Worked example on crystals that contain tellurium: formation energy, mean nearest-neighbour distance and density

We calculated the formation energy, mean nearest-neighbour distance and density for 11 crystals that contain tellurium with PET-MAD-S 1.6 in UPET. The results are given in the table. We obtained the mean atomic mass from the formula of each crystal, not from the calculations.

```
crystal,structure,formation energy (eV/atom),mean nearest-neighbour distance (Å),mean atomic mass (u),density (g/cm³)
Mg2TeS,Pmn2_1,-1.33,2.5434,52.07,3.13
Zn8TeSe2S5,Pm,-0.90,2.3700,60.56,4.70
Ge3Sb2Te3S3,Cm,-0.09,2.5604,85.49,4.96
Sc2GeTe3Se,Imm2,-1.03,2.7667,89.19,5.26
Cd2TeSe,P3m1,-0.65,2.7076,107.85,5.59
Zn2Cd2Te3Se,R3m,-0.63,2.6265,102.17,5.62
Mg2Hg2TeSe3,P3m1,-0.77,2.6390,101.79,5.69
Ge2Sn2Te3S,Cm,-0.18,2.7984,99.69,5.79
Cd2Hg6Te6SeS,R3m,-0.31,2.7208,144.06,7.16
Hg6Te5Se,Cm,-0.22,2.7825,160.04,7.69
Hg6Te5Se,P-3m1,-0.07,3.0117,160.04,9.62
```

On the whole, the density was higher where the mean nearest-neighbour distance was larger. Comparing Sc2GeTe3Se with Mg2Hg2TeSe3 gave a counterexample. The mean nearest-neighbour distance of Sc2GeTe3Se, 2.7667 Å, was larger than that of Mg2Hg2TeSe3, 2.6390 Å, whereas its density, 5.26 g/cm³, was lower than the 5.69 g/cm³ found for Mg2Hg2TeSe3. In this set, the mean nearest-neighbour distance ranged from 2.3700 Å for Zn8TeSe2S5 to 3.0117 Å for Hg6Te5Se (P-3m1).